For 18 point defects in crystals that contain oxygen, the table gives the outward shift of the neighbours, defect formation energy and maximum shift of a host atom obtained from SevenNet-0 calculations in SevenNet 0.13.0.

\begin{tabular}{lrrrrr}
\hline
crystal & crystal structure & defect & mean outward shift of neighbours (Å) & defect formation energy (eV) & max. shift of a host atom (Å) \\
\hline
Be4TeO7 & F-43m & Te vacancy, cell of 47 atoms & 0.0 & 13.7 & 0.030 \\
MgZnO2 & Pmn2\_1 & Zn-on-Mg antisite, +2\% biaxial strain in the (001) plane, cell of 32 atoms & 0.0 & 2.4 & 0.037 \\
LiAlO2 & R-3m & Li vacancy, −0.75\% biaxial strain in the (0001) plane, cell of 27 atoms & 0.0 & 4.2 & 0.066 \\
Ba2ZrHfO6 & P4/mmm & O vacancy (next to 2 Zr), cell of 29 atoms & 0.0 & 6.6 & 0.081 \\
MgZnSn2O6 & R3 & Sn-on-Mg antisite, cell of 40 atoms & 0.0 & 4.4 & 0.109 \\
KBa2Nb3O9 & P-3m1 & Nb vacancy (site 1 of 2), cell of 29 atoms & 0.1 & 4.9 & 0.196 \\
ScAlIn2O6 & P-6m2 & Sc vacancy, cell of 39 atoms & 0.1 & 12.8 & 0.253 \\
Sc2AlGaO6 & R3 & Al vacancy, cell of 39 atoms & 0.2 & 12.0 & 0.270 \\
RuPbO4 & P-42\_1m & Pb-on-Ru antisite, cell of 24 atoms & 0.2 & 1.0 & 0.272 \\
Ba2ZrSnO6 & P4/mmm & O vacancy (next to 2 Sn), cell of 29 atoms & -0.1 & 4.3 & 0.275 \\
ZrHf3O8 & I-42m & O vacancy (next to 2 Hf), cell of 23 atoms & 0.0 & 6.7 & 0.295 \\
Ga2CdO4 & spinel & Ga vacancy, cell of 27 atoms & 0.2 & 8.5 & 0.320 \\
Li4TiO4 & Cmcm & O vacancy (site 2 of 2), cell of 35 atoms & 0.2 & 6.4 & 0.324 \\
Na5ReO6 & C2/m & Na vacancy (site 1 of 3), cell of 35 atoms & 0.1 & 2.6 & 0.404 \\
Zr2SiGeO8 & I-4 & O vacancy (next to 1 Ge), cell of 23 atoms & -0.4 & 3.7 & 0.414 \\
ZnAl3GaCdO8 & R3m & O vacancy (next to 3 Al and 1 Zn), cell of 27 atoms & -0.1 & 6.6 & 0.450 \\
SrTiSeO2 & P4mm & O vacancy, cell of 29 atoms & 0.5 & 3.7 & 0.550 \\
YTaO4 & P2/c & Ta vacancy, cell of 23 atoms & 0.2 & 17.1 & 0.575 \\
\hline
\end{tabular}

Across this set, the defect formation energy does not follow the outward shift of the neighbours in any clear way. Of all entries, the Ta vacancy in YTaO4 shows the highest defect formation energy and the Pb-on-Ru antisite in RuPbO4 the lowest, with 17.1 eV and 1.0 eV respectively. For the defects, which are neutral, the energies assume that atoms are exchanged with the pure elements.